For 15 crystals that contain tellurium, we calculated the density and volume per atom with revPBE, using SIESTA 5.4.2. The results are collected in the following table. The mean atomic mass is taken from the formula of each crystal rather than from the calculations.

| crystal | mean atomic mass (u) | density (g/cm³) | volume per atom (Å³) |
|---|---|---|---|
| Zn3Cd2TeSe4 (Imm2) | 86 | 4.99 | 28.777 |
| MgHgPb3Te5 (R3m) | 148 | 7.37 | 33.454 |
| AuSbTeSe (R3m) | 131 | 8.24 | 26.470 |
| Sn3TeSeS (Imm2) | 99 | 5.50 | 29.902 |
| Hg5Te2Se2S (R3m) | 145 | 7.50 | 32.067 |
| Mg3Cd2Te3Se2 (Cm) | 84 | 4.21 | 33.084 |
| Cd4TeSeS2 (Cm) | 90 | 5.04 | 29.688 |
| KScTeS (Pmm2) | 61 | 2.66 | 38.051 |
| Cd2Hg3Te3Se2 (Cm) | 137 | 6.64 | 34.191 |
| MgCd3Te4 (P3m1) | 109 | 4.82 | 37.534 |
| CuBiTeSe (Pmc2_1) | 120 | 6.40 | 31.097 |
| BeTe (zinc blende) | 68 | 4.98 | 22.797 |
| Cd5Te2Se2S (R3m) | 101 | 5.23 | 32.010 |
| GeSnSb4Te8 (P2/m) | 121 | 6.26 | 32.213 |
| Hg3TeSeS (P3m1) | 140 | 7.22 | 32.216 |

In most cases, the crystal with the higher mean atomic mass also has the higher density. MgCd3Te4 and Cd4TeSeS2 go against this tendency. With a mean atomic mass of 109 u, MgCd3Te4 is above Cd4TeSeS2 (90 u), while the density of MgCd3Te4, 4.82 g/cm³, is lower than that of Cd4TeSeS2, 5.04 g/cm³. For MgCd3Te4 the atoms are heavier than for Cd4TeSeS2, yet the density is lower. The volume per atom explains this: 37.534 Å³ for MgCd3Te4 against 29.688 Å³ for Cd4TeSeS2. Density is mass over volume per atom, so the larger volume wins. Compare MgHgPb3Te5 with AuSbTeSe as well: with 148 u against 131 u, MgHgPb3Te5 has the higher mean atomic mass, but with 7.37 g/cm³ against 8.24 g/cm³, its density is lower. The density of MgHgPb3Te5 is lower than that of AuSbTeSe, despite its heavier atoms. Its atoms take up more room (33.454 Å³ against 26.470 Å³ per atom), and since density is mean atomic mass divided by volume per atom, this is what decides it. Of all crystals here, KScTeS comes out with the lowest density, 2.66 g/cm³. At the other end is AuSbTeSe, with 8.24 g/cm³. Among the entries, 4 crystals contain mercury. Their density averages 7.18 g/cm³, and that of the other crystals 5.30 g/cm³.